**Crystals that contain nitrogen and their band gaps**

This table covers 6 crystals that contain nitrogen. Their band gaps were calculated with optB88-vdW using SIESTA 5.4.2. Relaxed structures served as input, obtained beforehand with rVV10. Only the formula is needed for the mean atomic mass, which is therefore not a result of the calculations.

```json
[
  {"crystal": "In2B2AsN3 (Pmm2)", "mean atomic mass (u)": 46.03, "band gap (eV)": 0.000},
  {"crystal": "FeC2S2N2 (P-1)", "mean atomic mass (u)": 24.57, "band gap (eV)": 0.266},
  {"crystal": "Ge2BrN (Pmn2_1)", "mean atomic mass (u)": 59.79, "band gap (eV)": 1.005},
  {"crystal": "Ga2B2AsN3 (Pmm2)", "mean atomic mass (u)": 34.75, "band gap (eV)": 1.057},
  {"crystal": "Al2B2AsN3 (Pmm2)", "mean atomic mass (u)": 24.07, "band gap (eV)": 1.224},
  {"crystal": "AlBN2 (P3m1)", "mean atomic mass (u)": 16.45, "band gap (eV)": 1.870}
]
```

AlBN2 shows the largest band gap in the table (1.870 eV), while In2B2AsN3 shows the smallest (0.000 eV). Crystals with a larger band gap tend to have a lower mean atomic mass.

Ge2BrN runs against this tendency: its band gap of 1.005 eV is larger than that of In2B2AsN3 (0.000 eV), yet its mean atomic mass, 59.79 u, is higher than the 46.03 u of In2B2AsN3. With each step down the group, the band gap decreases: Al2B2AsN3 1.224 eV, Ga2B2AsN3 1.057 eV, In2B2AsN3 0.000 eV.